Crystals that contain germanium: computed density, volume per atom and formation energy

The following density, volume per atom and formation energy of 11 crystals that contain germanium were calculated with GPAW at the PBE level. Unlike the other columns, the mean atomic mass follows directly from the formula.

| crystal | structure | density (g/cm³) | mean atomic mass (u) | volume per atom (Å³) | formation energy (eV/atom) |
|---|---|---|---|---|---|
| Ga2Fe9Ge | I4/mmm | 8.24 | 59.56 | 12.00 | -0.092 |
| Ge4Sn3Te7 | C2/m | 6.22 | 109.99 | 29.36 | -0.155 |
| ZrTiSiGe | Pm | 5.87 | 59.95 | 16.96 | -0.756 |
| CoNiSiGe | P2_1 | 7.55 | 54.59 | 12.00 | -0.318 |
| Si7Ge2C | Cm | 3.15 | 35.39 | 18.65 | 0.139 |
| CeNi2SiGe | I4mm | 7.36 | 71.64 | 16.16 | -0.736 |
| ZrHfSiGeO8 | I-4m2 | 5.93 | 41.54 | 11.62 | -2.804 |
| Ge11Sn | Cm | 5.09 | 76.47 | 24.95 | 0.020 |
| SiGe9 | Imm2 | 4.80 | 68.18 | 23.56 | 0.008 |
| Li18Si5Ge3 | P3m1 | 2.01 | 18.59 | 15.35 | -0.283 |
| Ge5Te4S | Cm | 5.66 | 90.56 | 26.56 | -0.113 |

- The volume per atom ranges from 11.62 Å³ for ZrHfSiGeO8 to 29.36 Å³ for Ge4Sn3Te7.
- In general, the volume per atom is larger where the mean atomic mass is higher.
- The tendency does not hold for Ga2Fe9Ge and Si7Ge2C. With a higher mean atomic mass (59.56 u against 35.39 u), Ga2Fe9Ge still has a smaller volume per atom (12.00 Å³ against 18.65 Å³).
- ZrHfSiGeO8 is also an exception: its mean atomic mass of 41.54 u is higher than the 18.59 u of Li18Si5Ge3, yet its volume per atom of 11.62 Å³ is smaller than that of Li18Si5Ge3 (15.35 Å³).
- The 7 crystals that contain silicon have a mean volume per atom of 16.33 Å³, the others one of 23.22 Å³.